The table lists the lattice parameter a and density of 15 crystals of space group Pm-3m that contain platinum, calculated with PBE in VASP. The column of mean atomic mass comes from the chemical formula alone.

```
crystal  a (Å)  mean atomic mass (u)  density (g/cm³)
Ca4Pt     5.68                    71              3.2
Pt3Ge5    5.25                   119             10.9
Ti4Pt3    5.13                   111              9.5
Hf3PtBi   5.09                   188             11.8
PtGe      4.95                   134             11.0
Pt3WTe    4.87                   179             12.9
Zn3CdPt   4.87                   101              7.3
Al4Pt     4.78                    61              4.6
Ti3PtGe   4.78                    82              6.3
PdPt3Ru   4.73                   159             12.4
PtP4      4.68                    64              5.2
LiCo3Pt   4.55                    76              6.6
VPt3Si    4.51                   133             12.1
Mg3PtN    4.20                    56              6.3
MgPt3N    4.20                   125             14.0
```

Similar lattice parameter a, different mean atomic mass: PdPt3Ru with 4.73 Å and 159 u, PtP4 with 4.68 Å and 64 u. No trend links the lattice parameter a to the mean atomic mass among the listed crystals.